Below are the band gaps of 13 crystals of two elements. We calculated them with RPBE, using GPAW 26.7.0. The structures were relaxed beforehand with PBE+D3(BJ). One column is different: the mean atomic mass is taken from the formula, not from the calculations.

```json
[
  {"crystal": "NbF5 (I4/m)", "mean atomic mass (u)": 31, "band gap (eV)": 4.456},
  {"crystal": "HfCl4 (C2/c)", "mean atomic mass (u)": 64, "band gap (eV)": 3.902},
  {"crystal": "AsF5 (I4/m)", "mean atomic mass (u)": 28, "band gap (eV)": 3.812},
  {"crystal": "Nb2O5 (Pbam)", "mean atomic mass (u)": 38, "band gap (eV)": 2.638},
  {"crystal": "TiCl4 (C2/c)", "mean atomic mass (u)": 38, "band gap (eV)": 2.407},
  {"crystal": "SnCl4 (C2/c)", "mean atomic mass (u)": 52, "band gap (eV)": 2.293},
  {"crystal": "WS2 (P6_3/mmc)", "mean atomic mass (u)": 83, "band gap (eV)": 0.928},
  {"crystal": "WSe2 (P6_3/mmc)", "mean atomic mass (u)": 114, "band gap (eV)": 0.896},
  {"crystal": "MoS2 (R3m)", "mean atomic mass (u)": 53, "band gap (eV)": 0.800},
  {"crystal": "Bi2Se3 (R-3m)", "mean atomic mass (u)": 131, "band gap (eV)": 0.203},
  {"crystal": "Sb2Se3 (R-3m)", "mean atomic mass (u)": 96, "band gap (eV)": 0.000},
  {"crystal": "Sb2Te3 (R-3m)", "mean atomic mass (u)": 125, "band gap (eV)": 0.000},
  {"crystal": "VSe2 (CdI2 type)", "mean atomic mass (u)": 70, "band gap (eV)": 0.000}
]
```

4 crystals in the table contain selenium. Their mean band gap is 0.275 eV. The rest average 2.360 eV. Here band gap and mean atomic mass mostly move in opposite directions. A larger band gap usually comes with a lower mean atomic mass. HfCl4 is an exception. Its band gap is larger than that of TiCl4 (3.902 eV against 2.407 eV). Yet its mean atomic mass is higher: 64 u against 38 u.